**Maximum atomic spin moment and gap between filled and empty levels of hydrogen vacancies**

The table below lists maximum atomic spin moment and gap between filled and empty levels for 7 hydrogen vacancies, all calculated with HSE06@PBE in GPAW 26.7.0. Before these runs, all structures were relaxed with PBEsol.

| crystal | crystal structure | defect | max. spin moment of an atom (μB) | gap between filled and empty levels (eV) |
|---|---|---|---|---|
| NaH | rock salt | H vacancy, cell of 31 atoms | 0.02 | 0.88 |
| RbH | rock salt | H vacancy, cell of 31 atoms | 0.01 | 0.96 |
| Si3H | – | H vacancy, sheet, cell of 31 atoms | 0.22 | 1.00 |
| LiHS | Pmc2_1 | H vacancy (site 2 of 2), cell of 23 atoms | 0.30 | 1.15 |
| Mg3H3N | Pm-3m | H vacancy, cell of 55 atoms | 0.02 | 1.62 |
| PH4F | P6_3mc | H vacancy (next to 1 F), cell of 35 atoms | 0.34 | 2.55 |
| NaAl3H6Se2O14 | R-3m | H vacancy, cell of 25 atoms | 0.43 | 2.62 |

Of all entries, the H vacancy in NaAl3H6Se2O14 shows the largest gap between filled and empty levels, 2.62 eV, and the H vacancy in NaH the smallest, 0.88 eV. By and large, the maximum atomic spin moment is larger for crystals whose gap between filled and empty levels is larger. Against the tendency, the H vacancy in Mg3H3N and the H vacancy in Si3H stand the other way round in maximum atomic spin moment: the H vacancy in Mg3H3N has the larger gap between filled and empty levels (1.62 eV vs. 1.00 eV), but a maximum atomic spin moment of 0.02 μB, which is smaller than 0.22 μB.